Calculated elastic constant C11, Young's modulus and volume per atom for crystals of space group I4mm that contain copper

Below are elastic constant C11, Young's modulus and volume per atom of 13 crystals of space group I4mm that contain copper. All values come from PET-OMat-S calculations in UPET. Not all of these crystals are necessarily possible to make. Calculations like these do not decide this, and some exist only on paper.

| crystal | C11 (GPa) | Young's modulus (GPa) | volume per atom (Å³) |
|---|---|---|---|
| AlCoCu | 201.2 | 176 | 11.942 |
| AlNiCu | 159.5 | 109 | 12.058 |
| NiCuRu | 298.2 | 213 | 12.226 |
| CoCu3Ag | 212.4 | 121 | 12.866 |
| CoCuPt | 321.1 | 215 | 12.955 |
| TiAlCu | 168.0 | 156 | 14.553 |
| TiCu2AgW | 214.6 | 124 | 14.737 |
| NiCu2AuSn2 | 128.0 | 90 | 16.894 |
| Al6CuRuMo | 119.8 | 75 | 17.233 |
| Cu2AgAuSn2 | 101.4 | 70 | 18.732 |
| Cu2Au2SnSb | 115.4 | 71 | 18.904 |
| BaCuGe3 | 85.4 | 73 | 21.838 |
| BaAl3Cu | 95.1 | 78 | 22.196 |

BaAl3Cu has the largest volume per atom in the table, 22.196 Å³. The smallest volume per atom, 11.942 Å³, belongs to AlCoCu. The elastic constant C11 and the volume per atom largely run against each other: a higher elastic constant C11 usually comes with a smaller volume per atom. CoCuPt departs from this. Its elastic constant C11 is higher than that of AlCoCu (321.1 GPa against 201.2 GPa), yet its volume per atom is larger (12.955 Å³ against 11.942 Å³). The mean volume per atom is 12.588 Å³ for the 3 crystals that contain cobalt and 16.937 Å³ for the remainder.